**Crystals that contain strontium: minimum direct gap and volume per atom**

The table lists the minimum direct gap and volume per atom of 7 crystals that contain strontium, calculated with rSCAN in VASP. Unlike the other columns, the mean atomic mass needs no calculation beyond the formula.

\begin{tabular}{lrrrr}
\hline
crystal & structure & minimum direct gap (eV) & mean atomic mass (u) & volume per atom (Å³) \\
\hline
SrTiO3 & P4/mbm & 2.3 & 36.7 & 12.0 \\
SrTi2PbO6 & P4/mmm & 2.4 & 48.7 & 12.0 \\
Sr2TiSnO6 & Fm-3m & 3.5 & 43.8 & 12.6 \\
Sr2ZrTiO6 & P4mm & 3.0 & 41.0 & 13.2 \\
BaSrHf2O6 & Amm2 & 4.5 & 67.8 & 14.1 \\
Ba2SrHf3O9 & P4/mmm & 4.5 & 69.4 & 14.2 \\
BaSrZr2O6 & R3m & 3.8 & 50.3 & 14.5 \\
\hline
\end{tabular}

For the 4 crystals that contain titanium, the mean minimum direct gap is 2.8 eV, against 4.3 eV for the others. On the whole, sorting by mean atomic mass also sorts by minimum direct gap, with some departures. The tendency fails for SrTi2PbO6 and Sr2TiSnO6. Although SrTi2PbO6 has the higher mean atomic mass (48.7 u against 43.8 u), its minimum direct gap is smaller (2.4 eV against 3.5 eV).